For 9 crystals of space group Imm2, the table lists estimated Vickers hardness, linear thermal expansion coefficient at 300 K, volume per atom and transverse speed of sound. These are calculated values, obtained with PBEsol in VASP.

| crystal | estimated Vickers hardness (GPa) | linear thermal expansion at 300 K (×10⁻⁶/K) | volume per atom (Å³) | transverse speed of sound (km/s) |
|---|---|---|---|---|
| In3Sb2P | 4 | 5.1 | 31.272 | 2.075 |
| AlIn2Sb3 | 4 | 4.6 | 32.706 | 2.107 |
| AlGaInSb3 | 4 | 4.3 | 30.758 | 2.248 |
| Ga3Sb2P | 6 | 6.2 | 25.412 | 2.638 |
| Al3Sb2P | 5 | 3.6 | 26.009 | 2.959 |
| Ga2InP3 | 7 | 4.9 | 21.715 | 3.176 |
| Al2BP3 | 9 | 3.4 | 17.173 | 4.932 |
| AlB2P3 | 14 | 3.1 | 14.152 | 5.789 |
| B3P2N | 29 | 3.5 | 9.514 | 7.765 |

In Al3Sb2P 5 GPa, Ga3Sb2P 6 GPa, In3Sb2P 4 GPa, with only one element going down the group, the estimated Vickers hardness goes up and down rather than following a steady trend. There is a general tendency for the estimated Vickers hardness to be lower where the volume per atom is larger. The 3 crystals that contain boron have a mean estimated Vickers hardness of 17 GPa, compared with 5 GPa for the rest.